Here you find 12 crystals that contain chlorine. For each of them, the density and band gap were calculated with PBEsol in VASP 6.6.1, and the table shows the results.

| crystal | density (g/cm³) | band gap (eV) |
|---|---|---|
| BeCl (P4/nmm) | 2.328 | 0.0 |
| NiCl3 (P4mm) | 2.969 | 0.0 |
| NaCl3 (Pm-3n) | 2.725 | 0.0 |
| Cu2GeCl4 (I4/mmm) | 3.753 | 0.0 |
| YCuCl4 (I-4) | 3.729 | 2.0 |
| Mg2NCl (R-3m) | 2.942 | 2.3 |
| ScGaCl6 (R-3) | 2.282 | 3.3 |
| NaCl (zinc blende) | 1.649 | 4.8 |
| CsCl (rock salt) | 3.409 | 4.8 |
| NaSrCl3 (Pna2_1) | 2.718 | 5.1 |
| SrCl2 (P3m1) | 2.606 | 5.2 |
| SrCl2 (fluorite) | 3.179 | 5.2 |

The band gap and the density vary here without any evident relation to each other. The highest density in the table belongs to Cu2GeCl4 and the lowest density to NaCl. Band gaps calculated with PBEsol are usually smaller than measured ones.